**Crystals of two elements: transverse speed of sound and mean nearest-neighbour distance**

For 9 crystals of two elements, the table gives the transverse speed of sound and mean nearest-neighbour distance. The calculations used MEAM as implemented in LAMMPS. The mean atomic mass follows directly from the formula and was not calculated.

```
crystal	structure	transverse speed of sound (km/s)	mean nearest-neighbour distance (Å)	mean atomic mass (u)
Al6Co	Immm	3.4	2.6538	32
Cu6Pt	C2/m	2.1	2.5497	82
CoCu	P4/mmm	3.0	2.5341	61
CoCu2	P-3m1	2.6	2.5284	62
NiCu	P4/mmm	2.8	2.5199	61
Co5Cu	P-6m2	3.0	2.4947	60
AlNi	P4/mmm	3.5	2.4916	43
CoNi2	C2/m	3.2	2.4900	59
Si5C3	P-43m	5.5	2.0025	22
```

The mean atomic mass tends to fall as the transverse speed of sound rises. For AlNi and Al6Co the order is not as expected. AlNi has a higher transverse speed of sound (3.5 km/s against 3.4 km/s) and a higher mean atomic mass (43 u against 32 u). For the 5 crystals that contain copper, the mean transverse speed of sound is 2.7 km/s, against 3.9 km/s for the rest.